### Calculated density, volume per atom and bulk modulus for crystals that contain silicon

VASP 6.6.1 was used to calculate the density, volume per atom and bulk modulus of 9 crystals that contain silicon with PBE, and the results were entered in the table.

| crystal | structure | density (g/cm³) | volume per atom (Å³) | bulk modulus (GPa) |
|---|---|---|---|---|
| SiC3 | P-4m2 | 3.30 | 8.1 | 275.55 |
| SnSiO4 | P-42_1m | 5.72 | 10.2 | 205.07 |
| HfSiC2 | P6_3mc | 7.20 | 13.3 | 163.08 |
| SiSnC2 | P6_3mc | 5.31 | 13.4 | 158.22 |
| SiO2 | P6_222 | 2.37 | 14.0 | 134.96 |
| SnSiO4 | C222_1 | 3.34 | 17.4 | 13.54 |
| Si4Ge3Sn | Pm-3m | 4.84 | 19.2 | 77.12 |
| ZrSi | rock salt | 5.04 | 19.7 | 113.76 |
| Si2Se3S | C2 | 3.41 | 26.4 | 20.55 |

The table showed a tendency for crystals of higher bulk modulus to have a smaller volume per atom. Not every crystal followed this tendency. ZrSi, with a bulk modulus of 113.76 GPa, had a higher bulk modulus than SnSiO4 (C222_1) (13.54 GPa), yet its volume per atom of 19.7 Å³ was larger than the 17.4 Å³ of SnSiO4 (C222_1). The highest bulk modulus was calculated for SiC3, at 275.55 GPa, and the lowest bulk modulus for SnSiO4 (C222_1), at 13.54 GPa. A mean bulk modulus of 198.95 GPa was found for the 3 crystals that contain carbon, compared with 94.17 GPa for the remainder.